Using the unnamed code, PBEsol+U calculations were carried out for 6 crystals that contain oxygen. The table holds their calculated mean nearest-neighbour distance and band gap.

\begin{tabular}{lrr}
\hline
crystal & mean nearest-neighbour distance (Å) & band gap (eV) \\
\hline
BaCaTi2O6 (Fm-3m) & 2.123 & 2.3 \\
ZrHfTiGeO8 (P2) & 1.935 & 3.2 \\
BaCaHf2O6 (Fm-3m) & 2.229 & 3.6 \\
SrCeO3 (P3m1) & 2.282 & 2.3 \\
BaCaZr2O6 (Fm-3m) & 2.242 & 3.2 \\
Sr2ZrTiO6 (Fm-3m) & 2.138 & 2.7 \\
\hline
\end{tabular}

The mean nearest-neighbour distance and the band gap showed no evident connection across these crystals. The series BaCaTi2O6 2.3 eV, BaCaZr2O6 3.2 eV, BaCaHf2O6 3.6 eV differed in one element only, taken down a group, and the band gap grew at each step.